Computed densities of states near the Fermi level for a set of crystals that contain niobium

For 18 crystals that contain niobium, the table gives the densities of states near the Fermi level as calculated with PBE. The calculations were run in FLEUR. The crystal structures used here were relaxed beforehand with PBEsol. The mean atomic mass in the table is not a result of the calculations. It follows directly from the chemical formula.

| crystal | mean atomic mass (u) | DOS within 0.2 eV of the Fermi level (states/eV per atom) |
|---|---|---|
| TaNb3CN3 (Pmm2) | 64 | 0.37 |
| ZrHfNb2Si4 (Pmmm) | 71 | 0.50 |
| TiNb3N4 (R-3m) | 48 | 0.47 |
| Zr4NbN5 (Immm) | 53 | 0.37 |
| NbWMo2 (P2/m) | 117 | 0.46 |
| TaNb2P3 (P-3m1) | 77 | 0.69 |
| TaNbSi4 (Amm2) | 64 | 0.41 |
| TaNbSi2 (R-3m) | 83 | 0.63 |
| HfTiNbN3 (Imm2) | 60 | 0.36 |
| NbSnO3 (cubic perovskite) | 52 | 0.41 |
| NbAl3 (I4/mmm) | 43 | 0.13 |
| NbCo4Mo (F-43m) | 71 | 1.79 |
| Nb2N (P-31m) | 67 | 0.39 |
| HfNbSi4 (Amm2) | 64 | 0.44 |
| MgNb3 (Fm-3m) | 76 | 1.11 |
| SrNbO3 (P4/mbm) | 46 | 0.24 |
| Zr2TiNbN4 (P-6m2) | 47 | 0.41 |
| Nb3CN2 (P-3m1) | 53 | 0.45 |

The density of states near the Fermi level ranges from 0.13 states/eV per atom for NbAl3 to 1.79 states/eV per atom for NbCo4Mo. As a general tendency, the density of states near the Fermi level and the mean atomic mass rise together: crystals whose density of states near the Fermi level is higher usually have a higher mean atomic mass. One exception is TiNb3N4 compared with Nb2N: its density of states near the Fermi level is higher, 0.47 states/eV per atom against 0.39 states/eV per atom, but its mean atomic mass of 48 u is lower than the 67 u of Nb2N. Likewise, Zr2TiNbN4 has a higher density of states near the Fermi level than HfTiNbN3 (0.41 states/eV per atom and 0.36 states/eV per atom), while its mean atomic mass is lower than that of HfTiNbN3 (47 u and 60 u).

Calculations of this kind do not show whether all of these crystals can be made, and some of them exist only on paper.